Point defects in crystals that contain selenium: change in volume per atom and distance to the site's neighbours

Here we compare 11 point defects in crystals that contain selenium by their change in volume per atom and distance to the site's neighbours. All values come from calculations with PET-OMat-S+D3(BJ) in UPET.

```
crystal,crystal structure,defect,change in volume (%),mean distance to neighbours (Å)
PtSnSe2S2,P3m1,25% Bi,3.424,2.7828
SrMgSe2,R-3m,"12.5% Br, −1.5% biaxial strain in the (0001) plane",1.564,3.0117
Sn5Se3S7,P3m1,14.3% As,1.466,2.8360
Sn3SeS5,P3m1,"I-doped, cell of 36 atoms",1.002,3.0341
Mo2TeSe3,P3m1,12.5% Ta,0.255,2.5705
HfSeS,Cm,5.56% Sb,0.170,2.8696
MoSe2,P6_3/mmc,"W-doped, −3% biaxial strain in the (0001) plane, cell of 24 atoms",0.161,2.5137
WMoSe4,P-6m2,"Cr-doped, −1.2% biaxial strain in the (0001) plane, cell of 24 atoms",-0.371,2.4411
Mo2SeS3,Pmm2,"Cl-doped, cell of 24 atoms",-0.693,2.4537
Se2S7,P1,12.5% As,-0.964,2.2839
W2TeSe3,P3m1,16.7% As,-1.174,2.5760
```

The distance to the site's neighbours and the change in volume per atom tend to rise together: a larger distance to the site's neighbours usually comes with a larger change in volume per atom. The tendency does not hold for I-doped Sn3SeS5 and PtSnSe2S2 with 25% Bi. Although I-doped Sn3SeS5 has a larger distance to the site's neighbours (3.0341 Å against 2.7828 Å), its change in volume per atom is smaller than that of PtSnSe2S2 with 25% Bi (1.002 % against 3.424 %). Of all entries, I-doped Sn3SeS5 has the largest distance to the site's neighbours, at 3.0341 Å, and Se2S7 with 12.5% As the smallest distance to the site's neighbours, at 2.2839 Å. The 3 crystals that contain tin have a mean distance to the site's neighbours of 2.8843 Å, the others a mean of 2.5900 Å.